### Calculated Grüneisen parameter and formation energy of crystals of space group P4/mmm

The Grüneisen parameter and formation energy given here for 8 crystals of space group P4/mmm are results of PBEsol calculations run in VASP.

```
crystal  Grüneisen parameter at 300 K  formation energy (eV/atom)
K2PdCl4                           1.4                      -1.419
Zr2CN                             1.7                      -1.496
Rb2IBr                            1.7                      -1.734
NbAlRu2                           1.8                      -0.572
TiVC2                             1.9                      -0.713
Al2CuRu                           1.9                      -0.511
TaRh                              2.3                      -0.476
TiRu6W                            2.4                      -0.101
```

Most crystals with a higher formation energy also show a larger Grüneisen parameter. K2PdCl4 has a higher formation energy than Rb2IBr, -1.419 eV/atom against -1.734 eV/atom. Its Grüneisen parameter is nevertheless smaller, 1.4 against 1.7.